The density, mean nearest-neighbour distance and net spin moment per atom of 16 crystals of space group P4/mmm were determined by PBEsol calculations in VASP 6.6.1 and are presented below.

| crystal | density (g/cm³) | mean nearest-neighbour distance (Å) | net moment per atom (μB) |
|---|---|---|---|
| Er2ZnSi | 8.56 | 2.9842 | 1.256 |
| MnGa2Fe | 8.31 | 2.5812 | 1.047 |
| Ti2FeCo | 6.99 | 2.5325 | 0.187 |
| Co2NiCu4Ir | 11.36 | 2.4383 | 0.523 |
| FeCo2Pt | 12.85 | 2.5622 | 1.591 |
| FePt6Si | 18.15 | 2.7247 | 0.000 |
| FeNi9Pt2 | 11.92 | 2.4865 | 0.755 |
| Mn2GaAu | 10.78 | 2.6682 | 0.000 |
| AlCo5Si4 | 6.79 | 2.3616 | 0.190 |
| FeAg | 9.57 | 2.6673 | 1.415 |
| Sr2TaFeO6 | 6.85 | 2.0943 | 0.348 |
| BaEuHf2O6 | 8.81 | 2.2280 | 0.700 |
| RbCoF3 | 4.94 | 2.2025 | 0.000 |
| Mn2AlCo4Ge | 8.25 | 2.4375 | 1.125 |
| Co2NiPt4Ir | 17.66 | 2.6092 | 0.527 |
| VCo4Ni5 | 8.95 | 2.4159 | 0.803 |

Within this table, no clear relation between the net spin moment per atom and the mean nearest-neighbour distance is apparent.